Table of volume per atom, effective electron mass and formation energy for crystals that contain barium

The following table gives volume per atom, effective electron mass and formation energy for 7 crystals that contain barium. Each value is a calculated one. The method is vdW-DF-cx, and the program is SIESTA 5.4.2.

```json
[
  {"crystal": "BaSrTi2O6", "structure": "Amm2", "volume per atom (Å³)": 12.348, "electron mass (mₑ)": 0.61, "formation energy (eV/atom)": -3.51},
  {"crystal": "BaSrHfTiO6", "structure": "F-43m", "volume per atom (Å³)": 13.184, "electron mass (mₑ)": 0.60, "formation energy (eV/atom)": -3.66},
  {"crystal": "BaSrHfTiO6", "structure": "Pmmm", "volume per atom (Å³)": 13.245, "electron mass (mₑ)": 0.61, "formation energy (eV/atom)": -3.58},
  {"crystal": "BaSrHf2O6", "structure": "P4/mmm", "volume per atom (Å³)": 14.195, "electron mass (mₑ)": 0.46, "formation energy (eV/atom)": -3.65},
  {"crystal": "BaSrZr2O6", "structure": "Imm2", "volume per atom (Å³)": 14.376, "electron mass (mₑ)": 0.64, "formation energy (eV/atom)": -3.59},
  {"crystal": "Ba3CaPd2O6", "structure": "C2", "volume per atom (Å³)": 16.331, "electron mass (mₑ)": 0.76, "formation energy (eV/atom)": -2.29},
  {"crystal": "Ba2CuO2F", "structure": "R-3m", "volume per atom (Å³)": 21.511, "electron mass (mₑ)": 0.90, "formation energy (eV/atom)": -2.54}
]
```

Crystals with a larger volume per atom mostly have a larger effective electron mass as well. An exception is BaSrHf2O6. Its volume per atom of 14.195 Å³ is larger than the 12.348 Å³ of BaSrTi2O6. Its effective electron mass of 0.46 mₑ is smaller than the 0.61 mₑ of BaSrTi2O6.

BaSrHf2O6 and BaSrZr2O6 match closely in volume per atom (14.195 Å³, 14.376 Å³). Yet the effective electron mass of BaSrHf2O6 is 0.46 mₑ, while that of BaSrZr2O6 is 0.64 mₑ. Ba2CuO2F has the largest volume per atom in the table, 21.511 Å³. BaSrTi2O6 has the smallest, 12.348 Å³.